Values of minimum direct gaps for 7 crystals of space group R3m. They were calculated in VASP with HSE06. Relaxation of the structures was done earlier, with PBEsol. Unlike the other columns, the mean atomic mass is derived from the formula.

```
crystal    minimum direct gap (eV)  mean atomic mass (u)
LiAlS2                         2.7                    25
ZrGe2N4                        2.1                    42
BaSrTi2O6                      3.6                    42
Tl3SbSe3                       1.4                   139
Tl3BiSe3                       1.1                   151
Tl3AsSe3                       0.8                   132
YScIn2N4                       2.5                    52
```

For minimum direct gap, the top value is 3.6 eV, for BaSrTi2O6. The bottom value is 0.8 eV, for Tl3AsSe3. A larger minimum direct gap mostly goes with a lower mean atomic mass in this table. Compare BaSrTi2O6 with LiAlS2. BaSrTi2O6 has the larger minimum direct gap (3.6 eV against 2.7 eV), but its mean atomic mass is higher (42 u against 25 u). Split the table by whether the crystals contain selenium. The 3 that do have a mean minimum direct gap of 1.1 eV. The others average 2.7 eV. Down one group: Tl3AsSe3 0.8 eV, Tl3SbSe3 1.4 eV, Tl3BiSe3 1.1 eV. The minimum direct gap does not change in one direction.